The table lists the outward shift of the neighbours and maximum shift of a host atom of 12 point defects in crystals that contain phosphorus, calculated with MACE-MPA-0+D3(BJ) in MACE.

```
crystal,crystal structure,defect,mean outward shift of neighbours (Å),max. shift of a host atom (Å)
Ga4In2As5P,Pmm2,"In vacancy (next to 2 As and 2 P), cell of 23 atoms",-0.32,0.42
Ca4BiPO,I4mm,"P vacancy, cell of 34 atoms",0.08,0.28
Al2GaAsP2,P3m1,"Ga-on-As antisite, cell of 24 atoms",0.01,0.08
Ga6AsP5,P3m1,"P vacancy (site 3 of 5), cell of 35 atoms",-0.41,0.58
KPH2SO3,Cm,"O vacancy (next to 1 H), cell of 31 atoms",-0.91,0.95
In2SbP,P-4m2,"In-on-Sb antisite, cell of 32 atoms",-0.02,0.16
GaAlP2,R3m,"Ga-on-Al antisite, cell of 28 atoms",0.00,0.01
Al7As6P,R3m,"Al-on-As antisite (site 4 of 6), cell of 56 atoms",0.11,0.13
Al2InAs2P,Imm2,"Al-on-In antisite, cell of 30 atoms",-0.15,0.15
Al2In3AsP4,R3m,"In vacancy (next to 1 As and 3 P), cell of 29 atoms",-0.37,0.44
Al3As2P,P3m1,"Al vacancy (next to 4 As), cell of 23 atoms",-0.34,0.36
LaZnPO,P4/nmm,"Zn vacancy, −2.4% biaxial strain in the (001) plane, cell of 31 atoms",-0.07,0.18
```

At 0.95 Å, the maximum shift of a host atom of the O vacancy in KPH2SO3 is the largest in the table. The smallest is that of the Ga-on-Al antisite in GaAlP2, at 0.01 Å. The outward shift of the neighbours and the maximum shift of a host atom tend to move in opposite directions: a larger outward shift of the neighbours usually goes with a smaller maximum shift of a host atom.

The P vacancy in Ca4BiPO departs from this pattern relative to the Al-on-In antisite in Al2InAs2P. Its outward shift of the neighbours is larger, 0.08 Å against -0.15 Å, while its maximum shift of a host atom is larger, 0.28 Å against 0.15 Å. Splitting the table gives a mean maximum shift of a host atom of 0.20 Å for the 6 crystals that contain aluminium and 0.43 Å for all others.